# Calculated effective electron mass and minimum direct gap of crystals of space group Cm

The table below lists the effective electron mass and minimum direct gap of 10 crystals of space group Cm, calculated with RPBE in GPAW. The geometries were taken from an earlier relaxation carried out with PBE. The column for mean atomic mass is computed from the formula of each crystal and is independent of the method used.

```
crystal    mean atomic mass (u)  electron mass (mₑ)  minimum direct gap (eV)
AlGa3O6                   33.21                0.27                    2.595
AlGaInP3                  50.74                0.13                    1.611
GaInN2                    53.14                0.06                    0.419
Ga3InO6                   42.00                0.19                    1.444
Al2GaAsP2                 43.43                0.28                    1.682
Al3InO6                   29.18                0.35                    2.692
Zn3CdO4                   46.57                0.10                    0.416
Sc3InO6                   34.57                0.64                    3.671
YScAlInN4                 41.46                0.44                    1.676
Al3Ga5N8                  33.85                0.22                    2.659
```

There is a general tendency for the effective electron mass to be larger in crystals with a larger minimum direct gap. One departure from the trend concerns Al3Ga5N8 and YScAlInN4. With a minimum direct gap of 2.659 eV, Al3Ga5N8 lies above YScAlInN4 at 1.676 eV, but its effective electron mass, 0.22 mₑ, is smaller than that of YScAlInN4, 0.44 mₑ. Averaged over the 6 crystals that contain gallium, the effective electron mass is 0.19 mₑ. For the others, the average is 0.38 mₑ. No crystal in the table exceeds the effective electron mass of Sc3InO6, which is 0.64 mₑ, and none falls below that of GaInN2, which is 0.06 mₑ.